This memo covers 6 point defects in crystals that contain molybdenum. Their outward shift of the neighbours, maximum shift of a host atom and defect formation energy come from r2SCAN+D3(BJ) calculations run in VASP and are given in the table that follows.

| crystal | crystal structure | defect | mean outward shift of neighbours (Å) | max. shift of a host atom (Å) | defect formation energy (eV) |
|---|---|---|---|---|---|
| WMoSeS3 | P3m1 | Mo vacancy (next to 6 S), cell of 35 atoms | 0.082 | 0.15 | 7.101 |
| WMo3Se4S4 | P3m1 | Mo vacancy (site 1 of 3), cell of 35 atoms | 0.038 | 0.18 | 6.080 |
| WMoTeSe3 | P3m1 | W vacancy, cell of 23 atoms | 0.002 | 0.07 | 4.881 |
| TiMoTe2Se2 | P3m1 | Te-on-Ti antisite, cell of 24 atoms | 0.244 | 0.35 | 4.163 |
| Mo4TeSeS6 | Cm | Se-on-S antisite (site 4 of 6), cell of 24 atoms | 0.026 | 0.03 | 0.390 |
| NbMoSe2S2 | P-6m2 | Nb-on-Mo antisite, cell of 24 atoms | 0.032 | 0.06 | -0.526 |

The largest maximum shift of a host atom in the table belongs to the Te-on-Ti antisite in TiMoTe2Se2, and the smallest maximum shift of a host atom belongs to the Se-on-S antisite in Mo4TeSeS6. In most rows, a larger maximum shift of a host atom is paired with a larger outward shift of the neighbours. Treat this as a tendency, not a rule. When the Mo vacancy in WMo3Se4S4 and the Mo vacancy in WMoSeS3 are compared, the tendency is reversed: the Mo vacancy in WMo3Se4S4 has the larger maximum shift of a host atom, 0.18 Å against 0.15 Å, yet its outward shift of the neighbours is smaller, 0.038 Å against 0.082 Å. We consider neutral defects only, and the energies assume atoms are exchanged with the pure elements.